For 13 point defects in crystals that contain tellurium, I ran PBEsol calculations in the unnamed plane-wave code and collected the distance to the site's neighbours and change in volume per atom in the table below.

| crystal | crystal structure | defect | mean distance to neighbours (Å) | change in volume (%) |
|---|---|---|---|---|
| Bi2TeO2 | I4/mmm | 25% Sb | 2.158 | -1.52 |
| HgTe | zinc blende | 6.25% As | 2.565 | -1.74 |
| In3AgP2Te2 | P-4m2 | 12.5% Ge | 2.587 | 0.39 |
| NiTe | NiAs type | Cu-doped, +0.5% biaxial strain in the (0001) plane, cell of 32 atoms | 2.665 | 0.36 |
| ZrSn3Te8 | R-3m | 6.25% As | 2.726 | -0.93 |
| Zn5Cd5Te8S2 | Cm | Mg-doped, cell of 40 atoms | 2.762 | 0.92 |
| CdHgTeS | R3m | Bi-doped, cell of 28 atoms | 2.796 | 0.32 |
| Mn2CrTe3 | C2/m | Li-doped, cell of 24 atoms | 2.853 | 0.86 |
| CuAgHgGeTe4 | I-4 | Sb-doped, cell of 32 atoms | 2.853 | 1.77 |
| Ga3Te4 | I4_1/amd | Ge-doped, cell of 28 atoms | 2.891 | 0.47 |
| GaCuTe2 | I-42d | 12.5% Sn, +2% biaxial strain in the (001) plane | 2.894 | 1.49 |
| In2CdTe4 | I-4 | Sb-doped, cell of 35 atoms | 2.978 | 0.45 |
| CdAg2GeTe2Se2 | C2 | Pb-doped, cell of 32 atoms | 2.997 | 2.01 |

The change in volume per atom ranges from -1.74 % for HgTe with 6.25% As up to 2.01 % for Pb-doped CdAg2GeTe2Se2. There is a tendency for the distance to the site's neighbours to be larger where the change in volume per atom is larger. The trend breaks for Sb-doped CuAgHgGeTe4 and Sb-doped In2CdTe4. Although Sb-doped CuAgHgGeTe4 has the larger change in volume per atom of the two (1.77 % and 0.45 %), its distance to the site's neighbours is smaller, at 2.853 Å against 2.978 Å. The same happens with In3AgP2Te2 with 12.5% Ge and ZrSn3Te8 with 6.25% As. Although In3AgP2Te2 with 12.5% Ge has the larger change in volume per atom, 0.39 % against -0.93 %, its distance to the site's neighbours of 2.587 Å is smaller than that of ZrSn3Te8 with 6.25% As, which is 2.726 Å.